Below are the density of states near the Fermi level and mean nearest-neighbour distance of 12 films with (110) faces. All values come from calculations with PBEsol in GPAW 26.7.0.

| crystal | crystal structure | film | DOS within 0.2 eV of the Fermi level (states/eV per atom) | mean nearest-neighbour distance (Å) |
|---|---|---|---|---|
| ScTaB2(110) | Pmn2_1 | 8.4 Å | 0.52 | 2.07 |
| TaNbC2(110) | – | 11 Å, Nb at the surface | 0.35 | 2.17 |
| NiPdSi2(110) | P2_1/m | 8.6 Å | 0.33 | 2.26 |
| Mn2CdSi(110) | P4/mmm | 3.9 Å | 0.84 | 2.52 |
| Ga2Pt(110) | antifluorite | 4.2 Å | 0.52 | 2.54 |
| WMoSi4(110) | C2/m | 11.8 Å | 0.44 | 2.55 |
| TiAu4(110) | I4/m | 4.6 Å | 0.84 | 2.72 |
| InAs(110) | rock salt | 12.0 Å | 0.55 | 2.75 |
| ScAlAg2(110) | Heusler | 9.2 Å | 0.54 | 2.78 |
| ZrAu2(110) | I4/mmm | 7.5 Å | 0.58 | 2.88 |
| Y2CdAuPb2(110) | – | 10 Å, Cd at the surface | 0.67 | 2.91 |
| Ca(110) | – | 14 Å, Ca at the surface | 1.39 | 3.79 |

The density of states near the Fermi level mostly follows the mean nearest-neighbour distance: crystals with a larger mean nearest-neighbour distance generally show a higher density of states near the Fermi level. The trend does not hold for ScAlAg2(110) and Mn2CdSi(110). Although ScAlAg2(110) has the larger mean nearest-neighbour distance, 2.78 Å compared with 2.52 Å, its density of states near the Fermi level of 0.54 states/eV per atom is lower than that of Mn2CdSi(110), 0.84 states/eV per atom. The comparison of ZrAu2(110) with TiAu4(110) shows the same kind of departure. Although ZrAu2(110) has a larger mean nearest-neighbour distance than TiAu4(110) (2.88 Å versus 2.72 Å), its density of states near the Fermi level is lower, 0.58 states/eV per atom as opposed to 0.84 states/eV per atom.